We have now calculated the maximum atomic spin moment and density of states near the Fermi level for 18 films that contain iron, using LDA in VASP 6.6.1, and the results are collected in the table.

| crystal | crystal structure | film | max. spin moment of an atom (μB) | DOS within 0.2 eV of the Fermi level (states/eV per atom) |
|---|---|---|---|---|
| TiFeCoRe(110) | P4mm | 6.2 Å | 1.4 | 1.5 |
| FeCoNi(010) | Imm2 | 7.0 Å | 2.6 | 1.4 |
| TiFe2(10-10) | P6_3/mmc | 11.9 Å | 1.8 | 1.4 |
| Fe3W(111) | Cu3Au type | 6.2 Å | 0.9 | 1.3 |
| Cr3Fe2(100) | C2/m | 17.1 Å | 1.4 | 1.3 |
| Fe3Ge(0001) | P6_3/mmc | 6.1 Å | 1.9 | 1.2 |
| Fe2Ni3(100) | C2/m | 7.1 Å | 2.7 | 1.1 |
| Fe2Au3(111) | – | 12 Å, Fe at the surface | 2.9 | 1.1 |
| TiFe2Co3(110) | – | 12 Å, Ti at the surface | 2.5 | 1.1 |
| FeCoRuSi(110) | F-43m | 6.0 Å | 2.7 | 1.1 |
| Fe2B(101) | I4/mcm | 6.3 Å | 2.2 | 1.0 |
| VAlFeCo(110) | F-43m | 4.0 Å | 0.0 | 0.9 |
| FeCo(110) | CsCl type | 11.7 Å | 2.7 | 0.8 |
| AlFe2Co3(110) | – | 12 Å, Al at the surface | 2.6 | 0.8 |
| FeNiB2(010) | Amm2 | 5.6 Å | 1.4 | 0.6 |
| LiFeS2(10-10) | P-3m1 | 11.6 Å | 0.8 | 0.5 |
| NaFeO2(11-20) | R-3m | 4.3 Å | 2.8 | 0.5 |
| Li2FeNiO4(100) | I-4m2 | 3.9 Å | 2.7 | 0.5 |

Across these crystals, the maximum atomic spin moment does not follow the density of states near the Fermi level in any obvious direction. Fe2Au3(111) comes out on top for maximum atomic spin moment with 2.9 μB, while VAlFeCo(110) sits at the bottom with 0.0 μB.